### Mean nearest-neighbour distance, maximum zone-centre phonon frequency without LO shift and minimum optical phonon frequency of crystals that contain lead: calculated values

Calculations with r2SCAN+rVV10 in the unnamed code gave the mean nearest-neighbour distance, maximum zone-centre phonon frequency without LO shift and minimum optical phonon frequency for 15 crystals that contain lead, which are tabulated below.

\begin{tabular}{lrrr}
\hline
crystal & mean nearest-neighbour distance (Å) & max. phonon at Γ, no LO shift (cm⁻¹) & min. optical phonon at Γ (cm⁻¹) \\
\hline
SiPbN2 (P3m1) & 1.88 & 951.92 & 127.2 \\
Ge3PbO8 (Cmmm) & 1.91 & 817.76 & 96.4 \\
MgPbO3 (R3c) & 2.06 & 592.04 & 134.1 \\
Sn3PbO8 (Cmmm) & 2.06 & 746.62 & 92.2 \\
La2HfPbO6 (R-3) & 2.18 & 668.32 & 71.8 \\
CaZr2PbO6 (Cmmm) & 2.18 & 766.58 & -113.3 \\
Zr2Pb3O7 (I4/mmm) & 2.19 & 711.72 & -111.0 \\
BaPbO2 (R-3m) & 2.30 & 511.91 & -152.6 \\
PbO (P4/nmm) & 2.32 & 420.91 & 86.0 \\
HgPb3O4 (P4/mmm) & 2.37 & 390.17 & -225.1 \\
WPbSe4 (I4\_1/a) & 2.44 & 303.02 & 21.3 \\
PbSO (P4/nmm) & 2.49 & 522.92 & -104.1 \\
PbS (P4/nmm) & 2.84 & 175.17 & 57.6 \\
Pb3SeS2 (Immm) & 2.97 & 206.89 & 26.5 \\
CdPbTe2 (R-3m) & 3.09 & 117.40 & 48.7 \\
\hline
\end{tabular}

The largest mean nearest-neighbour distance in the table was found for CdPbTe2, at 3.09 Å, and the smallest for SiPbN2, at 1.88 Å. A higher maximum zone-centre phonon frequency without LO shift was, as a rule, accompanied by a smaller mean nearest-neighbour distance. Against this tendency, the maximum zone-centre phonon frequency without LO shift of CaZr2PbO6 (766.58 cm⁻¹) exceeded that of MgPbO3 (592.04 cm⁻¹), while the mean nearest-neighbour distance of CaZr2PbO6, at 2.18 Å, was larger than that of MgPbO3, at 2.06 Å. Imaginary phonon frequencies were listed as negative values in the table, and their presence showed that the structure was unstable in the form considered.